**Calculated lattice parameter a, density and formation energy for crystals of space group P4mm that contain rhodium**

Using SevenNet 0.13.0 with SevenNet-0, we calculated the lattice parameter a, density and formation energy for 6 crystals of space group P4mm that contain rhodium. The table shows what came out.

```
crystal        a (Å)  density (g/cm³)  formation energy (eV/atom)
Al5Ni3CuRh      2.88              6.3                      -0.674
Ti2Al5Cu2Rh5    3.02              7.5                      -0.817
TiNbAl5Cu2Rh5   2.98              7.8                      -0.759
Nb2Al5Cu2Rh5    2.95              8.1                      -0.700
Al3NiPtRh       3.04              9.0                      -0.917
Al4NiRhIr2      3.05             10.3                      -0.914
```

The density and the lattice parameter a mostly rise together here. Nb2Al5Cu2Rh5 and Ti2Al5Cu2Rh5 go against this. Although Nb2Al5Cu2Rh5 has the higher density of the two, 8.1 g/cm³ against 7.5 g/cm³, its lattice parameter a is smaller, 2.95 Å against 3.02 Å. Of the crystals in the table, Al4NiRhIr2 has the highest density, at 10.3 g/cm³, and Al5Ni3CuRh has the lowest density, at 6.3 g/cm³.